**Crystals of space group P-62m: basal-plane Drude plasma energy, density and basal-plane product of resistivity and mean free path**

Calculations with r2SCAN in the unnamed code gave the basal-plane Drude plasma energy, density and basal-plane product of resistivity and mean free path of 7 crystals of space group P-62m, which are listed here.

| crystal | basal-plane Drude plasma energy (eV) | density (g/cm³) | basal-plane product of resistivity and mean free path (×10⁻¹⁶ Ω m²) |
|---|---|---|---|
| Pt5Mo | 4.3 | 19.44 | 8.47 |
| AlAu5 | 7.1 | 16.45 | 11.64 |
| TaC | 2.8 | 13.22 | 17.30 |
| ScHf5 | 3.5 | 11.51 | 18.26 |
| TaAs | 2.5 | 10.68 | 26.21 |
| AlAg5 | 7.1 | 9.30 | 12.13 |
| TiO | 1.9 | 5.17 | 52.46 |

As a rule, though with exceptions, the crystals with a higher density have a smaller basal-plane product of resistivity and mean free path. The tendency does not hold for ScHf5 and AlAg5. Although ScHf5 has the higher density, 11.51 g/cm³ compared with 9.30 g/cm³, its basal-plane product of resistivity and mean free path of 18.26 ×10⁻¹⁶ Ω m² is larger than the 12.13 ×10⁻¹⁶ Ω m² of AlAg5. Of the crystals listed, Pt5Mo has the highest density (19.44 g/cm³) and TiO the lowest density (5.17 g/cm³).